### Data on crystals of space group P-42m: band gaps

The table lists the band gaps of 13 crystals of space group P-42m, calculated with PBE in GPAW. All calculations use crystal structures relaxed previously with PBEsol. No calculation is needed for the mean atomic mass, which follows from the formula.

```
crystal	mean atomic mass (u)	band gap (eV)
ScGaB2N4	24	2.321
Si14GeSn	37	0.310
Li2AuAsO4	44	0.340
TaNbSi2C4	47	0.000
Li2AuAsS4	52	0.295
HfSn3O8	55	1.841
Zn2CdP2	61	0.000
ZrHf3O8	63	4.274
Li2AuAsSe4	75	0.000
ZrHf2TiSe8	94	0.289
TaCuAg2Se4	97	1.544
Li2AuAsTe4	100	0.000
ZrHf3Se8	105	0.344
```

Li2AuAsO4 and ZrHf3Se8 have nearly the same band gap, 0.340 eV and 0.344 eV, but clearly different mean atomic masses, 44 u and 105 u. No clear connection between the band gap and the mean atomic mass appears in these data. The mean band gap is 2.152 eV for the 3 crystals that contain oxygen and 0.510 eV for the others.